### Poisson's ratio, density and bulk modulus of crystals of space group Immm

The table lists the Poisson's ratio, density and bulk modulus of 7 crystals of space group Immm, calculated with PBEsol in the unnamed plane-wave code.

```
crystal,Poisson's ratio,density (g/cm³),bulk modulus (GPa)
Li9BiSb2,0.18,4.07,32.33
Li2MnO2,0.26,3.49,97.53
In2Se3,0.26,5.95,35.57
VPt2,0.29,17.22,278.64
Mg3ZnF8,0.30,3.60,101.05
Ir3RuO8,0.34,10.67,296.55
Mn3Fe6SiGe2,0.37,8.57,250.05
```

- The Poisson's ratio ranges from 0.18 for Li9BiSb2 to 0.37 for Mn3Fe6SiGe2.
- In most pairs of crystals, the one with the higher bulk modulus also has the higher Poisson's ratio.
- Compare VPt2 with Mg3ZnF8: VPt2 has the higher bulk modulus (278.64 GPa versus 101.05 GPa) but the lower Poisson's ratio (0.29 versus 0.30).